I computed the electron affinity and band gap for 8 sheets that contain oxygen with r2SCAN+rVV10, using VASP, and collect the results in the following table. Before these calculations, I relaxed the crystal structures with PBE+D3(BJ).

| crystal | form | electron affinity (eV) | band gap (eV) |
|---|---|---|---|
| SbBrO | 2 layers | 5.0 | 1.9 |
| MgPbO2 | 2 layers | 2.0 | 2.6 |
| CuH2SO5 | 2 layers | 6.2 | 1.4 |
| Si2CO2 | 2 layers | 4.2 | 3.2 |
| MnC2O6 | 2 layers | 6.9 | 2.0 |
| InClO | 2 layers | 5.0 | 3.1 |
| AlHO2 | 3 layers | 0.9 | 5.2 |
| PbO | 2 layers | 2.2 | 2.7 |

The band gap and the electron affinity tend to move in opposite directions: where the band gap is larger, the electron affinity is mostly smaller. The tendency does not hold for Si2CO2 and MgPbO2: although the band gap of Si2CO2 (3.2 eV) is larger than that of MgPbO2 (2.6 eV), the electron affinity of Si2CO2 (4.2 eV) is larger than that of MgPbO2 (2.0 eV). In this table MnC2O6 has the largest electron affinity, 6.9 eV, and AlHO2 the smallest, 0.9 eV.